**Calculated mean nearest-neighbour distance and density of elemental crystals**

The table below lists the mean nearest-neighbour distance and density of 12 elemental crystals. All values were calculated with r2SCAN-L in VASP.

\begin{tabular}{lrr}
\hline
crystal & mean nearest-neighbour distance (Å) & density (g/cm³) \\
\hline
Nb (bcc) & 2.87 & 8.511 \\
Pd (bcc) & 2.71 & 11.482 \\
Ga (I4/mmm) & 2.85 & 6.289 \\
Ru (Fmm2) & 2.60 & 12.053 \\
Te (P3\_121) & 2.83 & 5.783 \\
Rh (R-3m) & 2.70 & 12.143 \\
Ge (P6\_3/mmc) & 2.48 & 5.138 \\
Li (hcp) & 3.03 & 0.582 \\
C (P6\_3/mmc) & 1.54 & 3.498 \\
Au (bcc) & 2.87 & 18.053 \\
Ru (fcc) & 2.69 & 12.139 \\
Ru (hcp) & 2.66 & 12.191 \\
\hline
\end{tabular}

Among the crystals in the table, Li has the largest mean nearest-neighbour distance (3.03 Å) and C has the smallest mean nearest-neighbour distance (1.54 Å). For these crystals, the density and the mean nearest-neighbour distance appear to vary independently of each other.